## The lattice parameter a, band gap and lattice parameter b of crystals of space group I2_12_12_1 that contain sulfur

The following table summarises the lattice parameter a, band gap and lattice parameter b obtained so far for 19 crystals of space group I2_12_12_1 that contain sulfur. Every value comes from a calculation with PBEsol, run in VASP. Band gaps calculated with PBEsol are usually smaller than measured ones.

```
crystal   a (Å)  band gap (eV)  b (Å)
InAuTeS  6.0029           0.00  6.069
SiSeS    5.5453           2.37  5.745
AlAgSeS  5.6831           1.48  5.840
AlCuTeS  5.6219           0.71  5.647
InCuTeS  5.8114           0.00  5.860
AlAuTeS  5.8542           0.24  5.939
CuBSeS   4.9816           1.51  5.205
TiSeS    5.4725           0.96  5.506
Cd2SeS   5.9618           0.70  5.962
ZnCdSeS  5.6920           1.04  5.701
AlAgTeS  5.8268           0.95  6.131
SnSeS    5.7057           1.36  5.875
MgZnSeS  5.6541           2.13  5.673
Zn2SeS   5.4980           1.60  5.498
ScAgTeS  5.8292           0.95  6.264
GaAgTeS  5.7789           0.51  6.146
AlAuSeS  5.6293           0.61  5.712
MgCdSeS  5.8624           1.71  5.867
LiGaSeS  5.6187           2.55  5.774
```

Looking across the table, the lattice parameter b and the lattice parameter a mostly move together, so that a larger lattice parameter b usually comes with a larger lattice parameter a. Against this trend, GaAgTeS combines a larger lattice parameter b than MgCdSeS (6.146 Å versus 5.867 Å) with a lattice parameter a that is smaller (5.7789 Å versus 5.8624 Å). Another pair that departs from the tendency is SiSeS and MgZnSeS. Although the lattice parameter b of SiSeS is larger, at 5.745 Å compared with 5.673 Å, its lattice parameter a is smaller, with 5.5453 Å against 5.6541 Å for MgZnSeS. On average, the lattice parameter a is 5.4716 Å among the 3 crystals that contain copper, compared with 5.7259 Å among the rest of the table. Along AlCuTeS 5.6219 Å, AlAgTeS 5.8268 Å, AlAuTeS 5.8542 Å, where only one element is replaced by the next one down its group, each step brings a rise in the lattice parameter a.